**Lattice parameter b, formation energy and volume per atom of crystals of space group Pm that contain germanium**

The table below gives lattice parameter b, formation energy and volume per atom for 15 crystals of space group Pm that contain germanium, all calculated with PBEsol using CP2K.

```
crystal	b (Å)	formation energy (eV/atom)	volume per atom (Å³)
Hf2GeSnO8	3.4856	-2.538	11.162
HfSi3GeSnN8	3.1033	-0.747	12.815
Pt4Si3Ge	3.6484	-0.670	15.347
NiPt3Si3Ge	3.5841	-0.622	14.650
Pd4Si3Ge	3.5094	-0.572	15.123
Ni4Si3Ge	3.3817	-0.501	12.269
Ni3PdSi3Ge	3.4094	-0.489	13.011
Ti2NiPtSi2Ge2	3.0155	-0.470	15.043
Si3GeSn2N8	3.1136	-0.413	12.861
Ni3PtGe4	3.5534	-0.359	14.259
SiGe	3.9574	0.027	21.911
Si4Ge3Sn	4.0361	0.082	23.336
Si2GeSn	4.1037	0.107	24.744
Si4GeSn3	4.1967	0.146	26.260
Si5Ge3C4	2.9602	0.529	13.660
```

I see a general tendency for a larger volume per atom to go with a larger lattice parameter b. One case against the trend: for Ti2NiPtSi2Ge2 the volume per atom is 15.043 Å³ and the lattice parameter b is 3.0155 Å, for Hf2GeSnO8 the volume per atom is 11.162 Å³ and the lattice parameter b is 3.4856 Å. The larger volume per atom here comes with the smaller lattice parameter b. I find a steady rise in lattice parameter b along Ni4Si3Ge 3.3817 Å, Pd4Si3Ge 3.5094 Å, Pt4Si3Ge 3.6484 Å, as one element moves down its group.